### Computed formation energy, estimated Vickers hardness and heat capacity at 300 K of crystals that contain phosphorus

Here we have 12 crystals that contain phosphorus, and for each of them the formation energy, estimated Vickers hardness and heat capacity at 300 K as calculated with PET-OMAD-S. The calculations were run in UPET.

| crystal | formation energy (eV/atom) | estimated Vickers hardness (GPa) | isobaric heat capacity at 300 K (J/(K·mol of atoms)) |
|---|---|---|---|
| InBP2 (P3m1) | 0.13 | 6.8 | 20.3 |
| AlIn3P4 (P-43m) | −0.29 | 4.8 | 22.2 |
| Ga3SbAsP (Cm) | −0.26 | 5.7 | 23.1 |
| GaInP2 (P3m1) | −0.27 | 5.2 | 22.4 |
| AlGa3P4 (P-4m2) | −0.44 | 6.6 | 21.7 |
| Al3Sb2P (Imm2) | −0.24 | 4.7 | 22.2 |
| B4PN3 (Cm) | −0.67 | 35.1 | 11.3 |
| In2PN (P-4m2) | 0.03 | 5.9 | 21.5 |
| Al4AsP3 (P-43m) | −0.53 | 6.1 | 21.1 |
| InB3P4 (P-43m) | 0.02 | 10.7 | 18.2 |
| Ga2PN (R3m) | −0.25 | 8.5 | 20.7 |
| Al2AsP (P-4m2) | −0.49 | 5.8 | 21.5 |

If we compare the estimated Vickers hardness with the heat capacity at 300 K, the one generally rises as the other falls, though not in every case. Ga3SbAsP does not fit this tendency: its estimated Vickers hardness is higher than that of Al3Sb2P (5.7 GPa against 4.7 GPa), yet its heat capacity at 300 K is higher (23.1 J/(K·mol of atoms) against 22.2 J/(K·mol of atoms)). If we separate out the 3 crystals that contain boron, their mean heat capacity at 300 K is 16.6 J/(K·mol of atoms), against 21.8 J/(K·mol of atoms) for the rest.